The table lists the lattice parameter c and volume per atom of 6 crystals of space group P6_3mc that contain selenium, calculated with PET-OMAD-S in UPET 0.3.1.

```
crystal  c (Å)  volume per atom (Å³)
MgZnSe2  13.44                 24.24
MgPbSe2  16.10                 31.70
Zn2SeS   12.74                 20.76
MgHgSe2  13.85                 27.46
MgCdSe2  13.86                 27.16
ZnSe     13.04                 22.37
```

Among these crystals, the lattice parameter c is largest for MgPbSe2 (16.10 Å) and smallest for Zn2SeS (12.74 Å). Crystals with a larger volume per atom tend to have a larger lattice parameter c. Compared with MgCdSe2, MgHgSe2 goes against the tendency. Its volume per atom is larger (27.46 Å³ against 27.16 Å³), but its lattice parameter c is smaller (13.85 Å against 13.86 Å). The lattice parameter c along MgZnSe2 13.44 Å, MgCdSe2 13.86 Å, MgHgSe2 13.85 Å shows no steady trend down the group.